For 14 crystals that contain zirconium, the table gives the mean nearest-neighbour distance, density and formation energy. These are calculated values, obtained with PBEsol in VASP 6.6.1. Note the difference in origin: the mean atomic mass follows from the formula, while the other values were calculated.

| crystal | mean nearest-neighbour distance (Å) | density (g/cm³) | formation energy (eV/atom) | mean atomic mass (u) |
|---|---|---|---|---|
| ZrHf2TiNb2N6 (C2) | 2.1740 | 9.786 | -1.726 | 64 |
| Zr5Hf2CN6 (Cm) | 2.2487 | 9.129 | -1.852 | 65 |
| Zr4HfVN6 (Pm) | 2.2077 | 8.355 | -1.802 | 57 |
| ZrIn3 (Cu3Au type) | 3.1371 | 8.285 | -0.245 | 109 |
| CaZrNi2Sb2 (R3m) | 2.5905 | 6.903 | -0.764 | 82 |
| ZrNiSiGe (Pm) | 2.4513 | 6.758 | -0.460 | 63 |
| Zr4As5P3 (Pm) | 2.6558 | 6.494 | -0.974 | 69 |
| Zr3N4 (R-3m) | 2.1424 | 6.488 | -1.686 | 47 |
| BaLa2Zr (P-6m2) | 3.3893 | 6.316 | 0.226 | 127 |
| Zr2HfTiO8 (C2/m) | 2.0127 | 6.176 | -3.419 | 45 |
| ZrZn2SiO6 (R3) | 1.8636 | 5.717 | -2.422 | 35 |
| Zr2SiSnO8 (P-1) | 1.9093 | 5.624 | -2.789 | 38 |
| ZrNb3O8 (C222) | 2.0106 | 5.620 | -2.777 | 41 |
| Rb2ZrCl6 (Fm-3m) | 2.7053 | 3.059 | -2.020 | 53 |

As a rule of thumb, a higher mean atomic mass goes with a higher formation energy in this table, with some exceptions. Zr5Hf2CN6 and Zr3N4 go against the tendency. Although the mean atomic mass of Zr5Hf2CN6 is higher (65 u versus 47 u), its formation energy is lower than that of Zr3N4 (-1.852 eV/atom versus -1.686 eV/atom). The mean formation energy is -2.852 eV/atom for the 4 crystals that contain oxygen and -1.130 eV/atom for all the others. Of all the crystals in the table, BaLa2Zr has the highest formation energy, 0.226 eV/atom, and Zr2HfTiO8 the lowest, -3.419 eV/atom.